Band gap and effective hole mass of crystals that contain zinc

With mBJ in VASP, the band gap and effective hole mass were calculated for 13 crystals that contain zinc. The table collects the results. The geometries come from an earlier relaxation with PBEsol. Unlike the other columns, the mean atomic mass was not calculated but taken from the formula.

```
crystal             mean atomic mass (u)  band gap (eV)  hole mass (mₑ)
Zr4Zn3SnO12 (Im-3)                 43.59           3.87             3.5
ZnF2 (rutile)                      34.46           6.58             2.8
Li2TiZnH8 (P-1)                    11.27           1.89             2.1
TiZnCdSnO6 (R3)                    44.04           3.81             1.7
Zn3CdS4 (P3m1)                     54.60           2.93             0.9
MgZn2S3 (P3m1)                     41.87           3.90             0.8
Mg2Zn3CdSe6 (P3m1)                 69.25           2.51             0.6
ZnPbSeS (P3m1)                     95.90           1.38             0.6
Mg2ZnCdS4 (P4mm)                   44.33           2.03             0.5
MgZnTl2H6 (Fm-3m)                  50.45           1.91             0.5
Mg2ZnCdSe4 (P4mm)                  67.79           1.18             0.5
ZnGaInSe4 (I-4)                    80.83           2.19             0.4
MgZn3Hg2Te6 (Cm)                  115.60           1.31             0.3
```

The largest band gap in the table belongs to ZnF2, at 6.58 eV, and the smallest to Mg2ZnCdSe4, at 1.18 eV. Across the table, a larger band gap is mostly found in crystals whose effective hole mass is larger. Not every pair follows this. Li2TiZnH8 has a larger effective hole mass than Mg2Zn3CdSe6, 2.1 mₑ against 0.6 mₑ, yet its band gap is smaller: 1.89 eV against 2.51 eV.